For 10 crystals of space group R-3m, the minimum direct gaps were calculated with GLLB-SC using GPAW, and the values are given below. All calculations were performed on structures previously relaxed with r2SCAN. The values of mean atomic mass were obtained from the formula, not from the calculations.

```
crystal,mean atomic mass (u),minimum direct gap (eV)
SrCaTe2,96,4.183
Y4Ti3SnO14,38,5.381
AlAgO2,42,4.046
RbYS2,60,5.166
Ca2PI,60,3.649
TlBiTe2,167,0.974
TlBiSe2,143,0.795
TlBiS2,119,1.267
SrPbTe2,138,2.783
GeSnTe2,112,0.506
```

The largest minimum direct gap in the table is found for Y4Ti3SnO14 (5.381 eV), the smallest for GeSnTe2 (0.506 eV). Crystals with a larger minimum direct gap tend to have a lower mean atomic mass. Against the trend, a larger minimum direct gap is found for TlBiTe2 than for GeSnTe2 (0.974 eV and 0.506 eV), whereas the mean atomic mass of TlBiTe2 is higher: 167 u, compared with 112 u. No monotonic trend of the minimum direct gap is found down the group in the series TlBiS2 1.267 eV, TlBiSe2 0.795 eV, TlBiTe2 0.974 eV. The 3 crystals that contain thallium have a mean minimum direct gap of 1.012 eV. For the others, the mean is 3.673 eV.